The following table gives the in-plane Young's modulus, electron affinity, ionisation energy and minimum direct gap for 9 single layers that contain fluorine. The values are results of PBEsol calculations run in GPAW.

```
crystal  in-plane Young's modulus (N/m)  electron affinity (eV)  ionisation energy (eV)  minimum direct gap (eV)
KF                                37.11                   0.753                    5.99                      5.2
RbF                               32.15                   0.766                    5.62                      4.9
CsF                               25.35                   0.709                    5.17                      4.7
PbF2                              30.19                   3.550                    6.83                      4.5
PbClF                             52.49                   3.845                    7.17                      4.1
BiOF                             102.06                   3.122                    6.86                      4.0
ZnCdF4                            44.25                   4.798                    8.78                      4.0
CdF2                              39.49                   4.871                    8.69                      3.8
PbBrF                             48.79                   4.135                    7.05                      3.4
```

Crystals with a larger electron affinity tend to have a higher ionisation energy as well, although the relation is not strict. The trend does not hold for all pairs. The electron affinity of RbF is larger than that of KF (0.766 eV against 0.753 eV), but its ionisation energy is lower (5.62 eV against 5.99 eV). Among the entries, ZnCdF4 has the highest ionisation energy, at 8.78 eV, and CsF has the lowest ionisation energy, at 5.17 eV.